**Crystals that contain carbon: density of states near the Fermi level and volume per atom**

Here we turn to 10 crystals that contain carbon. Their density of states near the Fermi level and volume per atom, as calculated with PBEsol in VASP, are listed in the table that follows.

| crystal | structure | DOS within 0.2 eV of the Fermi level (states/eV per atom) | volume per atom (Å³) |
|---|---|---|---|
| SrGaCO2 | P4/mmm | 0.65 | 12.724 |
| Fe2CS | Pmc2_1 | 0.50 | 9.696 |
| NbW2CN2 | Cm | 0.30 | 10.329 |
| TiNbC2 | P-3m1 | 0.36 | 11.074 |
| Nb4Ge3C | P-43m | 0.76 | 20.825 |
| Hf2TiC2O | I4/mmm | 0.32 | 11.370 |
| TiTa2C3 | I4/mmm | 0.31 | 10.657 |
| SiGeC | Imma | 0.15 | 14.665 |
| HfTi2CN2 | I4mm | 0.32 | 10.312 |
| TaSi2C3 | P3m1 | 0.40 | 11.564 |

In the table, Nb4Ge3C has the largest volume per atom and Fe2CS the smallest, with values of 20.825 Å³ and 9.696 Å³ respectively. Comparing the density of states near the Fermi level with the volume per atom, we find no clear pattern connecting the two for these crystals.